Listed in this table are 14 cadmium-doped crystals that contain oxygen, together with their substitution energy and distance to the site's neighbours. All values were calculated with MACE-MPA-0+D3(BJ) using MACE.

| crystal | crystal structure | defect | substitution energy (eV) | mean distance to neighbours (Å) |
|---|---|---|---|---|
| ZnBeO2 | P3m1 | Cd-doped, cell of 36 atoms | 1.77 | 2.1191 |
| AlAgO2 | Pna2_1 | Cd-doped, cell of 32 atoms | 6.33 | 2.1566 |
| AlGaIn2O6 | P-6m2 | Cd-doped, cell of 40 atoms | 3.37 | 2.1567 |
| ZnGeO3 | R-3 | Cd-doped, cell of 40 atoms | 0.86 | 2.1571 |
| Al2SiO5 | P-1 | Cd-doped, cell of 32 atoms | 7.13 | 2.1774 |
| Zn2GaNO2 | Cmc2_1 | Cd-doped, cell of 36 atoms | 2.53 | 2.1921 |
| BaTiO3 | Amm2 | Cd-doped, cell of 40 atoms | 8.43 | 2.2258 |
| AlGaO3 | C2/m | Cd-doped, cell of 30 atoms | 6.59 | 2.2417 |
| Sc2GaInO6 | R3 | Cd-doped, cell of 40 atoms | 3.19 | 2.2728 |
| GaIn3O6 | R3 | Cd-doped, cell of 40 atoms | 2.80 | 2.2768 |
| AlInO3 | R32 | Cd-doped, cell of 40 atoms | 1.90 | 2.2975 |
| ScGaO3 | Cm | Cd-doped, cell of 30 atoms | 6.46 | 2.3173 |
| InCuO2 | R-3m | Cd-doped, cell of 28 atoms | 1.45 | 2.3220 |
| Pt2Bi2O7 | Fd-3m | Cd-doped, cell of 44 atoms | 0.24 | 2.4464 |

The values of distance to the site's neighbours lie between 2.1191 Å, found for Cd-doped ZnBeO2, and 2.4464 Å, found for Cd-doped Pt2Bi2O7. Comparison of the distance to the site's neighbours with the substitution energy reveals no consistent tendency in either direction. Although the distance to the site's neighbours of Cd-doped ScGaO3 (2.3173 Å) is close to that of Cd-doped InCuO2 (2.3220 Å), their substitution energies differ markedly: 6.46 eV against 1.45 eV. The 3 crystals that contain zinc have a mean distance to the site's neighbours of 2.1561 Å, while the remaining crystals have a mean of 2.2628 Å. Defect energies are stated for neutral defects, with atoms exchanged with the pure elements.